Below are minimum direct gap and electron affinity of 6 sheets that contain sulfur, all computed with vdW-DF-cx in VASP. Structures were relaxed beforehand with PBE+D3(BJ).

| crystal | form | minimum direct gap (eV) | electron affinity (eV) |
|---|---|---|---|
| In2S3 | 2 layers | 0.9 | 6.053 |
| ZrHf2S6 | 2 layers | 1.1 | 5.383 |
| In2SeS | 4 layers | 0.8 | 4.856 |
| MoS2 | 4 layers | 1.7 | 4.466 |
| GaS | single layer | 2.7 | 3.841 |
| Cu2WS4 | 2 layers | 1.7 | 4.259 |

The minimum direct gap is largest for GaS, at 2.7 eV, and smallest for In2SeS, at 0.8 eV. A larger minimum direct gap tends to go with a smaller electron affinity. Compare In2S3 with In2SeS. With 0.9 eV, In2S3 has the larger minimum direct gap (against 0.8 eV), yet its electron affinity of 6.053 eV is larger than the 4.856 eV of In2SeS.